Computed maximum shift of a host atom and outward shift of the neighbours of point defects in crystals that contain silicon

The table contains 9 point defects in crystals that contain silicon together with their maximum shift of a host atom and outward shift of the neighbours, which were calculated with SevenNet-l3i5 in SevenNet.

| crystal | crystal structure | defect | max. shift of a host atom (Å) | mean outward shift of neighbours (Å) |
|---|---|---|---|---|
| Si14GeC | P3m1 | Si vacancy (site 2 of 14), cell of 47 atoms | 0.4 | -0.310 |
| SiGeO4 | P2_1/c | O vacancy (next to 2 Ge and 1 Si), cell of 35 atoms | 0.4 | 0.029 |
| SnSiO4 | Cmmm | Sn vacancy, cell of 23 atoms | 0.4 | 0.123 |
| Ti3PtSi4 | Pm | Ti-on-Pt antisite, cell of 32 atoms | 0.3 | 0.025 |
| PtSi | Pnma | Si-on-Pt antisite, cell of 32 atoms | 0.2 | -0.017 |
| SiGeSn2 | R3m | Sn-on-Si antisite, cell of 28 atoms | 0.2 | 0.178 |
| MgSiO3 | C2/m | O vacancy (next to 1 Si), cell of 29 atoms | 0.2 | -0.157 |
| HfTiSi4 | P2/c | Ti-on-Hf antisite, cell of 24 atoms | 0.1 | -0.031 |
| Si7Ge | P-4m2 | Ge-on-Si antisite (site 2 of 4), −3% biaxial strain in the (001) plane, cell of 32 atoms | 0.0 | 0.040 |

Of all the crystals in the table, the Sn-on-Si antisite in SiGeSn2 had the largest outward shift of the neighbours (0.178 Å), and the Si vacancy in Si14GeC had the smallest outward shift of the neighbours (-0.310 Å). Across the table, the outward shift of the neighbours did not follow the maximum shift of a host atom in any clear way.